### Calculated Fermi velocity and density for crystals of space group Cmcm

Values of Fermi velocity and density for 10 crystals of space group Cmcm are given below. They were computed with GPAW 26.7.0 using r2SCAN.

| crystal | mean Fermi velocity (×10⁵ m/s) | density (g/cm³) |
|---|---|---|
| LiAg | 10.14 | 5.66 |
| HfNi | 3.70 | 12.30 |
| VB | 4.08 | 5.68 |
| TiNi | 2.80 | 6.54 |
| AlNi | 6.24 | 5.80 |
| TiAl | 3.59 | 3.80 |
| YAg | 3.64 | 6.65 |
| ZrNi | 3.62 | 7.53 |
| WB | 7.03 | 15.61 |
| ZrPt | 4.79 | 12.41 |

The highest density in the table is that of WB (15.61 g/cm³), the lowest that of TiAl (3.80 g/cm³). In this table, Fermi velocity does not follow density in any clear way. The series TiNi 6.54 g/cm³, ZrNi 7.53 g/cm³, HfNi 12.30 g/cm³ differs in a single element, taken from successive rows of one group. Density increases throughout. LiAg and VB have nearly the same density (5.66 g/cm³ and 5.68 g/cm³) but clearly different Fermi velocity (10.14 ×10⁵ m/s and 4.08 ×10⁵ m/s).